## Substitution energy and maximum gap near the Fermi level for a set of point defects in crystals that contain oxygen

For 10 point defects in crystals that contain oxygen, the substitution energy and maximum gap near the Fermi level were calculated with optPBE-vdW using VASP 6.6.1, and the results are collected in the following table.

```
crystal  crystal structure                      defect  substitution energy (eV)  max. gap near the Fermi level (eV)
SnO2              P4_2/mnm   Y-doped, cell of 24 atoms                    -2.967                                 1.1
ZnO               wurtzite  Be-doped, cell of 36 atoms                    -2.198                                 1.0
CaWO4               I4_1/a  Mo-doped, cell of 24 atoms                     0.477                                 3.6
AlAgO2              Pna2_1   S-doped, cell of 32 atoms                     2.736                                 0.6
La2O3                P-3m1   V-doped, cell of 45 atoms                     4.055                                 2.6
MgO              rock salt  Ge-doped, cell of 54 atoms                     5.327                                 2.8
Li3PO4              Pmn2_1  Br-doped, cell of 32 atoms                     6.269                                 2.6
WO3                 P4/ncc  Te-doped, cell of 32 atoms                     6.333                                 1.0
GeO2                  Pbcn  Se-doped, cell of 24 atoms                     6.395                                 0.3
ScVO4               I4_1/a  Bi-doped, cell of 24 atoms                     6.428                                 1.5
```

Of all the entries, Mo-doped CaWO4 reaches the largest maximum gap near the Fermi level and Se-doped GeO2 the smallest maximum gap near the Fermi level, at 3.6 eV and 0.3 eV respectively. No clear relation between maximum gap near the Fermi level and substitution energy appears in this table.